Below are 14 point defects in crystals that contain germanium with their defect formation energy and density of states near the Fermi level. We computed them with PBEsol, using Quantum ESPRESSO 7.5.

```
crystal,crystal structure,defect,defect formation energy (eV),DOS within 0.4 eV of the Fermi level (states/eV per atom)
W2Mo2Si7Ge,Pm,"Si vacancy (site 7 of 7), cell of 23 atoms",3.17,0.38
Si2Ge5C5,Pm,"C vacancy (site 5 of 5), cell of 23 atoms",0.67,0.15
Si3Ge2C,P3m1,"Si vacancy (next to 1 C), cell of 23 atoms",1.65,0.24
Ge,Ia-3,"Ge vacancy, cell of 31 atoms",1.10,0.25
Si2Ge5C,P3m1,"Ge vacancy (site 2 of 5), cell of 31 atoms",1.62,0.23
PdPtSiGe,Pmn2_1,"N interstitial, cell of 33 atoms",1.92,0.26
Co2GeO4,spinel,"Co-on-Ge antisite, cell of 28 atoms",2.09,0.75
Ge7C,P-43m,"Ge vacancy (next to 4 Ge), cell of 31 atoms",1.29,0.28
Ni3PdSi2Ge2,Pm,"Si vacancy (6-fold site), cell of 31 atoms",2.03,0.32
WSiGe,I4mm,"Si vacancy, cell of 26 atoms",2.06,0.35
Si3Ge3SnC,P3m1,"Ge-on-Sn antisite, cell of 32 atoms",0.50,0.09
Si7Ge,R3,"Ge vacancy, cell of 31 atoms",2.64,0.18
SiGe2Pb,P3m1,"Pb-on-Ge antisite (next to 3 Ge and 1 Si), cell of 36 atoms",0.56,0.17
ZnCu6Ge,P-6m2,"Cu vacancy (site 2 of 2), cell of 23 atoms",0.74,0.32
```

Of all crystals here, the Co-on-Ge antisite in Co2GeO4 has the highest density of states near the Fermi level (0.75 states/eV per atom) and the Ge-on-Sn antisite in Si3Ge3SnC the lowest density of states near the Fermi level (0.09 states/eV per atom). Crystals with a higher density of states near the Fermi level mostly have a higher defect formation energy as well. The trend fails for the Cu vacancy in ZnCu6Ge and the Ge vacancy in Si7Ge. The Cu vacancy in ZnCu6Ge has the higher density of states near the Fermi level of the two, 0.32 states/eV per atom against 0.18 states/eV per atom. Still, its defect formation energy is lower, at 0.74 eV against 2.64 eV. For the 10 crystals that contain silicon, the density of states near the Fermi level averages 0.24 states/eV per atom. The remaining crystals average 0.40 states/eV per atom.